### Point defects in crystals that contain strontium compared by maximum gap near the Fermi level, maximum atomic spin moment, distance to the site's neighbours and change in volume per atom

The values of maximum gap near the Fermi level, maximum atomic spin moment, distance to the site's neighbours and change in volume per atom in this table are calculated, not measured. They come from PBEsol runs in VASP for 9 point defects in crystals that contain strontium.

```
crystal    crystal structure                      defect  max. gap near the Fermi level (eV)  max. spin moment of an atom (μB)  mean distance to neighbours (Å)  change in volume (%)
SrMg2N2                 P4mm                      25% Cu                               0.294                             0.306                            2.131                  -2.2
SrLiIn3P4              P-43m                    16.7% Cd                               0.330                             0.083                            2.608                   0.0
Sr2SnS4                 Ama2                    6.25% Cl                               1.065                             0.254                            2.906                   1.6
SrLiTiH6               F-43m  Sn-doped, cell of 36 atoms                               1.188                             0.940                            1.857                   0.0
Sr2TiO4               I4/mmm   V-doped, cell of 35 atoms                               1.456                             0.752                            1.917                  -0.6
SrO                rock salt  As-doped, cell of 32 atoms                               1.923                             0.311                            2.818                   5.1
Sr2CN2Cl2               C2/m                       25% S                               1.993                             0.187                            1.728                   7.4
SrClF                 P4/nmm   S-doped, cell of 24 atoms                               4.154                             0.480                            3.243                   0.7
SrF2                fluorite   S-doped, cell of 24 atoms                               4.640                             0.475                            2.705                   5.9
```

Sr2CN2Cl2 with 25% S has the largest change in volume per atom in the table, at 7.4 %. SrMg2N2 with 25% Cu has the smallest, at -2.2 %. Crystals with a larger maximum gap near the Fermi level mostly have a larger change in volume per atom as well. The tendency has exceptions. Compare V-doped Sr2TiO4 with Sr2SnS4 with 6.25% Cl. The maximum gap near the Fermi level of V-doped Sr2TiO4 is larger, at 1.456 eV versus 1.065 eV. Its change in volume per atom, at -0.6 % versus 1.6 %, is smaller all the same.